Calculated surface energy, mean nearest-neighbour distance, electron affinity and band gap for films that contain oxygen

Here you will find calculated values of the surface energy, mean nearest-neighbour distance, electron affinity and band gap for 12 films that contain oxygen. The calculations were done with optB88-vdW in CP2K 2026.2.

| crystal | crystal structure | film | surface energy (J/m²) | mean nearest-neighbour distance (Å) | electron affinity (eV) | band gap (eV) |
|---|---|---|---|---|---|---|
| CdO(110) | zinc blende | 9.1 Å | 0.9 | 2.1728 | 5.368 | 0.52 |
| HfSnO4(100) | Cmmm | 6.8 Å | 1.0 | 2.0166 | 6.410 | 1.58 |
| Li2O(010) | Pnma | 4.6 Å | 1.0 | 1.8401 | 1.701 | 2.24 |
| TiO2(100) | I4_1/amd | 7.6 Å | 0.8 | 1.8657 | 5.201 | 2.30 |
| ZrTiO4(010) | P2_12_12 | 12.8 Å | 1.4 | 1.9240 | 4.205 | 2.69 |
| Ta2O5(110) | Cmmm | 7.4 Å | 0.9 | 1.8690 | 4.114 | 2.81 |
| GeO2(0001) | P3_221 | 9.5 Å | 1.1 | 1.7532 | 5.059 | 3.36 |
| ZrO2(100) | P4_2/nmc | 3.6 Å | 1.2 | 2.0044 | 3.107 | 3.50 |
| LaCO(010) | C2/m | 4.0 Å | 1.0 | 1.9232 | 1.635 | 3.56 |
| LiNbO3(0001) | R-3 | 9.5 Å | 0.5 | 1.9296 | 3.089 | 3.93 |
| ZnWO4(001) | P2/c | 4.9 Å | 0.9 | 1.8076 | 4.220 | 3.93 |
| HfO2(001) | P2_1/c | 7.8 Å | 1.9 | 1.9836 | 3.382 | 4.07 |

The mean nearest-neighbour distance ranges from 1.7532 Å for GeO2(0001) to 2.1728 Å for CdO(110). There is no clear connection between the band gap and the mean nearest-neighbour distance among these crystals.